**Calculated Fermi velocity and degree of spin polarisation near the Fermi level for crystals that contain nickel**

The values in the table are computed ones: the Fermi velocity and degree of spin polarisation near the Fermi level of 19 crystals that contain nickel, from r2SCAN runs in VASP 6.6.1. Before these calculations, the structures had already been relaxed with PBEsol. We list the mean atomic mass as well, but it is fixed by the formula and not computed in these runs.

| crystal | mean Fermi velocity (×10⁵ m/s) | degree of spin polarisation (%) | mean atomic mass (u) |
|---|---|---|---|
| NiPt2W (P4/mmm) | 2.98 | 36.2 | 158 |
| FeNiPt2 (P4/mmm) | 4.34 | 52.5 | 126 |
| NiIrRuGe (P4mm) | 4.26 | 30.7 | 106 |
| CoNiPt (Imm2) | 3.80 | 61.7 | 104 |
| NiPd (WC type) | 2.39 | 81.8 | 83 |
| NiRh (R-3m) | 4.32 | 39.2 | 81 |
| Co2NiPd (Cmmm) | 4.31 | 64.2 | 71 |
| Co2NiRh (Pmm2) | 3.84 | 48.6 | 70 |
| MnNi2Pd (R3m) | 3.23 | 67.3 | 70 |
| CoNi2Ru (P3m1) | 2.85 | 26.3 | 69 |
| AlNi2Ru (Heusler) | 3.09 | 43.7 | 61 |
| NiCu (P4/nmm) | 3.39 | 62.8 | 61 |
| CoNiCu (I4mm) | 3.76 | 57.0 | 60 |
| CoNi2 (P-3m1) | 3.58 | 73.0 | 59 |
| MnCoNi (P3m1) | 2.30 | 50.0 | 58 |
| Fe2CoNi (P4/mmm) | 3.15 | 71.6 | 57 |
| MnFeNi2 (Pmmm) | 4.23 | 49.6 | 57 |
| Fe3Ni (Fm-3m) | 3.37 | 62.4 | 57 |
| FeNiB2 (Amm2) | 4.66 | 17.8 | 34 |

For this set of crystals there is no obvious connection between the degree of spin polarisation near the Fermi level and the Fermi velocity. For MnCoNi the degree of spin polarisation near the Fermi level is 50.0 %, for MnFeNi2 it is 49.6 %, almost the same. Their Fermi velocity, on the other hand, is 2.30 ×10⁵ m/s and 4.23 ×10⁵ m/s.